Tabulated are calculated mean nearest-neighbour distance and formation energy (PBEsol, VASP) for 16 crystals that contain indium. The mean atomic mass is not a calculated result but follows from the formula.

```
crystal              mean nearest-neighbour distance (Å)  mean atomic mass (u)  formation energy (eV/atom)
InCuH2O2 (C2)                                     1.3684                 35.40                       -0.70
Ti6AlInC2 (P4/mmm)                                2.2508                 45.30                       -0.64
YAlInN3 (Amm2)                                    2.1410                 45.45                       -0.79
Al5InAs4N2 (Pmm2)                                 2.2353                 48.12                       -0.39
AlIn3N4 (P6_3mc)                                  1.9883                 53.43                       -0.38
AlGa2In2P5 (R3m)                                  2.3905                 55.09                       -0.33
AlGa2InAs2N2 (P3m1)                               2.1498                 57.39                       -0.04
GaIn6N7 (R3m)                                     2.1099                 61.19                       -0.07
Ca3Zr3In2N2 (P-4m2)                               2.4699                 65.16                       -0.83
Y3InN (Pm-3m)                                     2.5770                 79.11                       -1.14
In7SbAs2P4 (Cm)                                   2.5770                 85.66                       -0.17
GaIn3Se4 (I422)                                   2.7908                 91.26                       -0.38
AlIn4Sb2As3 (C2)                                  2.5955                 95.45                       -0.16
In3Cu3Bi2N2 (P4mm)                                2.2862                 98.11                        0.38
GaInBiP (P3m1)                                    2.5796                106.12                        0.06
In7Pd3 (Im-3m)                                    2.7702                112.30                       -0.41
```

Extremes of mean nearest-neighbour distance: GaIn3Se4 at 2.7908 Å and InCuH2O2 at 1.3684 Å. A higher mean atomic mass tends to go with a larger mean nearest-neighbour distance. One departure: GaIn6N7 exceeds Ti6AlInC2 in mean atomic mass (61.19 u against 45.30 u), while its mean nearest-neighbour distance of 2.1099 Å is smaller than the 2.2508 Å of Ti6AlInC2.